**Comparing crystals of space group P4/nmm by Young's modulus, mean nearest-neighbour distance and elastic constant C33**

Here we look at 10 crystals of space group P4/nmm. For each one, the table gives the Young's modulus, mean nearest-neighbour distance and elastic constant C33 as calculated with PBEsol using VASP 6.6.1.

<table>
<tr><th>crystal</th><th>Young's modulus (GPa)</th><th>mean nearest-neighbour distance (Å)</th><th>C33 (GPa)</th></tr>
<tr><td>ScTiSi</td><td>133.5</td><td>2.7053</td><td>228.8</td></tr>
<tr><td>SrZnPF</td><td>95.5</td><td>2.4598</td><td>92.2</td></tr>
<tr><td>SrHF</td><td>76.1</td><td>2.5003</td><td>93.0</td></tr>
<tr><td>ZrSiO</td><td>298.3</td><td>2.2310</td><td>431.5</td></tr>
<tr><td>KCdSb</td><td>33.5</td><td>3.1473</td><td>36.4</td></tr>
<tr><td>MoO3</td><td>190.0</td><td>1.8017</td><td>111.8</td></tr>
<tr><td>SrBrF</td><td>60.4</td><td>2.7304</td><td>51.4</td></tr>
<tr><td>Co2Sb</td><td>146.0</td><td>2.4778</td><td>272.0</td></tr>
<tr><td>LaMgBN</td><td>144.3</td><td>1.9562</td><td>259.4</td></tr>
<tr><td>ZrCuPb2</td><td>84.4</td><td>2.8645</td><td>133.2</td></tr>
</table>

- A quick scan shows that the mean nearest-neighbour distance ranges from 1.8017 Å for MoO3 up to 3.1473 Å for KCdSb.
- One trend stands out: when the mean nearest-neighbour distance is larger, the Young's modulus is in most cases lower.
- Not every pair follows it. Compare ScTiSi and SrZnPF: the mean nearest-neighbour distance of ScTiSi is 2.7053 Å, that of SrZnPF is 2.4598 Å, but for the Young's modulus we find 133.5 GPa for ScTiSi and 95.5 GPa for SrZnPF, so the Young's modulus of ScTiSi is higher.